Films that contain gallium: electron affinity, ionisation energy and minimum direct gap

The table lists 9 films that contain gallium with their electron affinity, ionisation energy and minimum direct gap. I calculated all values with LDA in CP2K 2026.2. The geometries come from an earlier relaxation with PBE.

\begin{tabular}{lrrrrr}
\hline
crystal & crystal structure & film & electron affinity (eV) & ionisation energy (eV) & minimum direct gap (eV) \\
\hline
GaInO3(001) & C2/m & 17.9 Å & 6.520 & 6.87 & 0.38 \\
GaN(10-10) & wurtzite & 8.4 Å & 4.569 & 6.03 & 1.55 \\
Al2Ga2AsP3(11-20) & R3m & 5.9 Å & 5.169 & 5.61 & 0.46 \\
Al2GaAs2N(100) & Imm2 & 5.7 Å & 4.688 & 5.29 & 0.73 \\
Ga3As2P(010) & Imm2 & 6.0 Å & 4.857 & 5.26 & 0.85 \\
AlGaIn3As3N2(010) & Cm & 7.8 Å & 4.492 & 5.15 & 0.67 \\
Al2Ga3Sb3As2(11-20) & R3m & 8.5 Å & 4.113 & 4.94 & 1.16 \\
Al2GaIn2Sb5(100) & Imm2 & 9.1 Å & 4.064 & 4.88 & 0.86 \\
ScGaN2(11-20) & P3m1 & 5.1 Å & 3.284 & 4.72 & 1.51 \\
\hline
\end{tabular}

For electron affinity, the range runs from 3.284 eV for ScGaN2(11-20) up to 6.520 eV for GaInO3(001). As a rule, the ionisation energy is higher where the electron affinity is larger, with some exceptions. Compare Ga3As2P(010) with GaN(10-10): Ga3As2P(010) has the larger electron affinity (4.857 eV versus 4.569 eV), but an ionisation energy (5.26 eV) that is lower than that of GaN(10-10) (6.03 eV).